This table covers 9 zinc vacancies. For each crystal it gives the outward shift of the neighbours and maximum shift of a host atom. The values come from calculations with r2SCAN in the unnamed code.

```
crystal      crystal structure                                      defect  mean outward shift of neighbours (Å)  max. shift of a host atom (Å)
ZnCd3S4                  P-43m                Zn vacancy, cell of 31 atoms                                 0.011                          0.048
ZnS                zinc blende                Zn vacancy, cell of 31 atoms                                -0.040                          0.053
MgZn4SeS4                  R3m  Zn vacancy (site 3 of 4), cell of 29 atoms                                 0.023                          0.083
BaZnAsF                 P4/nmm                Zn vacancy, cell of 31 atoms                                -0.005                          0.098
Th3LaZn2                  Fmm2                Zn vacancy, cell of 23 atoms                                 0.120                          0.121
MgZn3O4                   P3m1  Zn vacancy (site 1 of 3), cell of 31 atoms                                 0.175                          0.180
ZnGeO3                     R-3                Zn vacancy, cell of 39 atoms                                 0.064                          0.185
MgZn5Te3S3                  Pm  Zn vacancy (site 5 of 5), cell of 23 atoms                                -0.136                          0.201
Zn5Cd2Se2S5                R3m  Zn vacancy (site 1 of 5), cell of 41 atoms                                 0.015                          0.218
```

There is no clear link between the maximum shift of a host atom and the outward shift of the neighbours in this set. The mean outward shift of the neighbours is -0.025 Å for the 5 crystals that contain sulfur. It is 0.088 Å for the others. The largest outward shift of the neighbours in the table belongs to the Zn vacancy in MgZn3O4, at 0.175 Å. The smallest belongs to the Zn vacancy in MgZn5Te3S3, at -0.136 Å.